# Table of density and mean nearest-neighbour distance for crystals that contain titanium

The table below lists the density and mean nearest-neighbour distance of 15 crystals that contain titanium, which I calculated with SevenNet-0 in SevenNet 0.13.0.

| crystal | structure | density (g/cm³) | mean nearest-neighbour distance (Å) |
|---|---|---|---|
| Zr3Ti3Al2Ni | Amm2 | 5.3 | 2.694 |
| SrTiCuO4 | I4mm | 5.2 | 2.024 |
| TiSiO4 | Pmma | 1.9 | 1.689 |
| TiHg2Se4 | I-4 | 6.2 | 2.511 |
| Ti2CrN3 | P-3m1 | 5.5 | 2.095 |
| LaTiO3 | P3m1 | 5.9 | 2.169 |
| Ti2TaAl3 | Pmmm | 6.0 | 2.813 |
| TiMn2 | P6_3/mmc | 6.9 | 2.479 |
| Sr3HfTiO7 | I4mm | 5.9 | 2.146 |
| ZrTiVN3 | P3m1 | 6.3 | 2.131 |
| ZrTiO4 | Pc | 5.0 | 1.927 |
| Ti2CN | Pmmn | 5.1 | 2.128 |
| TiH2 | fluorite | 3.8 | 1.915 |
| La2TiZnO6 | Fm-3m | 6.5 | 2.119 |
| TiNi | Pmma | 6.5 | 2.541 |

Ti2TaAl3 has the largest mean nearest-neighbour distance in the table, at 2.813 Å, while the smallest mean nearest-neighbour distance, 1.689 Å, belongs to TiSiO4. Looking at the mean nearest-neighbour distances and densities together, a larger mean nearest-neighbour distance is mostly accompanied by a higher density. For Zr3Ti3Al2Ni and La2TiZnO6, the trend is reversed: Zr3Ti3Al2Ni has the larger mean nearest-neighbour distance of the two (2.694 Å and 2.119 Å), but the density of Zr3Ti3Al2Ni (5.3 g/cm³) is lower than that of La2TiZnO6 (6.5 g/cm³).